**Crystals with the half-Heusler structure and their computed mean nearest-neighbour distance, shear modulus and elastic constant C12**

The values of mean nearest-neighbour distance, shear modulus and elastic constant C12 below were calculated, not measured. They cover 12 crystals with the half-Heusler structure and were obtained with PBEsol in VASP.

```
crystal	mean nearest-neighbour distance (Å)	shear modulus (GPa)	C12 (GPa)
GdAuSn	2.894	41.1	61
LuPtBi	2.845	44.5	75
LaNiSb	2.825	41.3	35
LiCdAs	2.702	32.5	34
MgNiBi	2.676	39.0	47
ScNiBi	2.670	59.9	57
TaIrSi	2.554	90.1	186
IrMoSi	2.514	70.4	202
TaNiSi	2.430	78.8	152
AlGaCo	2.420	48.1	97
NiPtSi	2.374	46.3	189
LiInC	2.318	80.1	29
```

The largest mean nearest-neighbour distance belongs to GdAuSn. The smallest belongs to LiInC. On the whole, the shear modulus drops as the mean nearest-neighbour distance rises. One exception involves TaIrSi and NiPtSi. Of the two, TaIrSi has the larger mean nearest-neighbour distance, 2.554 Å to 2.374 Å. Its shear modulus, at 90.1 GPa, is higher than the 46.3 GPa of NiPtSi. LuPtBi and MgNiBi form one more exception. LuPtBi has the larger mean nearest-neighbour distance of the two, 2.845 Å against 2.676 Å. Its shear modulus is higher all the same, 44.5 GPa against 39.0 GPa. A similar mean nearest-neighbour distance does not mean a similar shear modulus. TaNiSi and AlGaCo have 2.430 Å and 2.420 Å, but 78.8 GPa and 48.1 GPa.